Values for maximum gap near the Fermi level and distance to the site's neighbours of 10 point defects in crystals that contain silicon come from PBE calculations run in GPAW.

\begin{tabular}{lrrrr}
\hline
crystal & crystal structure & defect & max. gap near the Fermi level (eV) & mean distance to neighbours (Å) \\
\hline
Si2GeO6 & C2 & 12.5\% Al & 4.184 & 1.7598 \\
Zr2SiGeO8 & I-4 & Hf-doped, cell of 24 atoms & 4.010 & 2.2090 \\
Si3N4 & I-43d & 16.7\% Al & 3.824 & 1.8531 \\
TiSi2GeN4O2 & P1 & 16.7\% Cl & 2.905 & 2.2992 \\
SiC7 & P-42m & Ge-doped, −1\% biaxial strain in the (001) plane, cell of 32 atoms & 2.394 & 1.8143 \\
SiO2 & rutile & 25\% F & 1.722 & 2.2959 \\
SiSnC2 & P3m1 & 8.33\% Ga & 1.247 & 2.1285 \\
SiGe & zinc blende & 3.7\% Ga & 0.540 & 2.4541 \\
Si7Ge3 & R3m & As-doped, cell of 30 atoms & 0.417 & 2.4739 \\
Si3Ge & P-3m1 & Sb-doped, cell of 32 atoms & 0.221 & 2.5855 \\
\hline
\end{tabular}

The maximum gap near the Fermi level and the distance to the site's neighbours tend to move in opposite directions: larger maximum gap near the Fermi level, smaller distance to the site's neighbours. Hf-doped Zr2SiGeO8 breaks the pattern relative to Ge-doped SiC7, with a larger maximum gap near the Fermi level (4.010 eV vs 2.394 eV) but a larger distance to the site's neighbours (2.2090 Å vs 1.8143 Å). The maximum gap near the Fermi level ranges from 0.221 eV for Sb-doped Si3Ge to 4.184 eV for Si2GeO6 with 12.5% Al. Mean maximum gap near the Fermi level: 3.205 eV for the 4 crystals that contain oxygen, 1.441 eV for the others.